## Crystals of space group P4/mmm, calculated elastic constant C11 and Poisson's ratio

This record gives calculated elastic constant C11 and Poisson's ratio for 6 crystals of space group P4/mmm. The calculations were run in MACE with MACE-MPA-0.

| crystal | C11 (GPa) | Poisson's ratio |
|---|---|---|
| Ti2CuRh | 151.7 | 0.42 |
| Al2CuAg | 144.1 | 0.39 |
| Al2Pd9Ge | 197.1 | 0.33 |
| ZrTaCN | 536.9 | 0.28 |
| TiNiSi4 | 214.3 | 0.28 |
| Ba4Zr3SnO12 | 270.1 | 0.26 |

Of all entries, Ti2CuRh had the highest Poisson's ratio (0.42) and Ba4Zr3SnO12 the lowest (0.26). As a rule, where the elastic constant C11 was higher, the Poisson's ratio was lower. Against the tendency, Ti2CuRh shows a higher elastic constant C11 than Al2CuAg (151.7 GPa vs. 144.1 GPa), while its Poisson's ratio is higher (0.42 vs. 0.39).